## Copper vacancies compared by defect formation energy and outward shift of the neighbours

For 9 copper vacancies we have calculated the defect formation energy and outward shift of the neighbours with MACE-MPA-0, using MACE, and the results are collected in the following table.

| crystal | crystal structure | defect | defect formation energy (eV) | mean outward shift of neighbours (Å) |
|---|---|---|---|---|
| NaLiCu2O4 | P-1 | Cu vacancy (site 1 of 2), cell of 23 atoms | 4.000 | 0.172 |
| Co2CuS4 | spinel | Cu vacancy, cell of 27 atoms | 1.201 | 0.014 |
| Cu2MoSnS6 | R3 | Cu vacancy (3-fold site), cell of 29 atoms | 0.986 | -0.009 |
| SrCaCu10 | P6/mmm | Cu vacancy (site 1 of 3), cell of 35 atoms | 0.745 | -0.015 |
| YZnCuP2 | P3m1 | Cu vacancy, cell of 29 atoms | 0.524 | 0.043 |
| Cu2Sb | P4/nmm | Cu vacancy (12-fold site), cell of 23 atoms | 0.362 | -0.034 |
| Cu3Sn | P6_3/mmc | Cu vacancy, cell of 23 atoms | 0.308 | -0.019 |
| BaCu4As2 | R-3m | Cu vacancy (13-fold site), cell of 27 atoms | 0.080 | -0.048 |
| CuH | wurtzite | Cu vacancy, cell of 47 atoms | -0.208 | -0.073 |

- The outward shift of the neighbours is largest for the Cu vacancy in NaLiCu2O4, where it reaches 0.172 Å, and smallest for the Cu vacancy in CuH, where it comes to -0.073 Å.
- On the whole, crystals with a higher defect formation energy also tend to have a larger outward shift of the neighbours, although the trend is not without exceptions.
- Looking closely, the Cu vacancy in Cu2MoSnS6 and the Cu vacancy in YZnCuP2 do not fit the pattern. The defect formation energy is 0.986 eV for the Cu vacancy in Cu2MoSnS6 and 0.524 eV for the Cu vacancy in YZnCuP2, while the outward shift of the neighbours is -0.009 Å for the Cu vacancy in Cu2MoSnS6 and 0.043 Å for the Cu vacancy in YZnCuP2, so the outward shift of the neighbours of the Cu vacancy in Cu2MoSnS6 is smaller.

All defects are taken to be neutral, and their energies are given for atoms exchanged with the pure elements.